# Mean nearest-neighbour distance, minimum optical phonon frequency and maximum zone-centre phonon frequency without LO shift across crystals of space group Pm

Take 17 crystals of space group Pm. Their mean nearest-neighbour distance, minimum optical phonon frequency and maximum zone-centre phonon frequency without LO shift were worked out with SevenNet-l3i5 in SevenNet, and that is what the table shows.

```
crystal	mean nearest-neighbour distance (Å)	min. optical phonon at Γ (cm⁻¹)	max. phonon at Γ, no LO shift (cm⁻¹)
Ru4Si3Ge	2.45	89.86	396.42
Si5SnPbC5	1.96	-33.67	933.78
PdPtSi	2.45	43.85	385.72
NiPd2RuSi4	2.39	78.18	393.12
TaCo3Ru3Mo	2.55	58.49	240.37
SiGeSnN4	1.85	75.60	937.19
Si3GeSn2P8	2.31	-92.29	508.99
Ti2Ni3PtSi2	2.44	86.14	357.00
HfCoNi2Si4	2.36	108.37	467.13
MnAl5Co2NiPt	2.49	81.42	371.79
LaYAl2O6	1.96	-203.89	833.01
V2Pd3PtGe2	2.65	52.82	227.78
Co2Ir2Si3Ge	2.36	79.24	400.33
Hf4V2C3N3	2.15	92.25	713.51
YGa2BN4	1.81	-430.83	1020.44
Ta2NbVO10	1.85	-155.65	923.87
Ga3InAs2N2	2.12	59.54	400.29
```

If you sort by mean nearest-neighbour distance, the maximum zone-centre phonon frequencies without LO shift tend to drop as you go, so a larger mean nearest-neighbour distance mostly goes with a lower maximum zone-centre phonon frequency without LO shift. An exception is Si3GeSn2P8: its mean nearest-neighbour distance is larger than that of Ga3InAs2N2 (2.31 Å against 2.12 Å), yet its maximum zone-centre phonon frequency without LO shift is higher (508.99 cm⁻¹ against 400.29 cm⁻¹). Keep in mind that the table lists imaginary frequencies as negative ones. Whenever one appears, the structure is unstable in the form we gave it. These calculations don't tell us whether all of these crystals can actually be made, and some of them exist only on paper.